Here are the ionisation energy and band gap of 6 single layers. None of these values is taken from experiment: each comes from my own AM05 calculation in Quantum ESPRESSO 7.5. The structures used here had already been relaxed with PBE.

| crystal | ionisation energy (eV) | band gap (eV) |
|---|---|---|
| Mo3Se2S4 | 5.6 | 1.6 |
| Sb2Te3 | 4.9 | 0.7 |
| Hf3Se5S | 5.8 | 1.0 |
| Bi2Te3 | 5.3 | 1.0 |
| MoSe2 | 5.3 | 1.5 |
| CaMgCl4 | 8.1 | 5.4 |

In most cases, the crystal with the higher ionisation energy also has the larger band gap. The tendency does not hold for Hf3Se5S and MoSe2: although the ionisation energy of Hf3Se5S (5.8 eV) is higher than that of MoSe2 (5.3 eV), the band gap of Hf3Se5S (1.0 eV) is smaller than that of MoSe2 (1.5 eV). I find the largest band gap for CaMgCl4 (5.4 eV) and the smallest for Sb2Te3 (0.7 eV).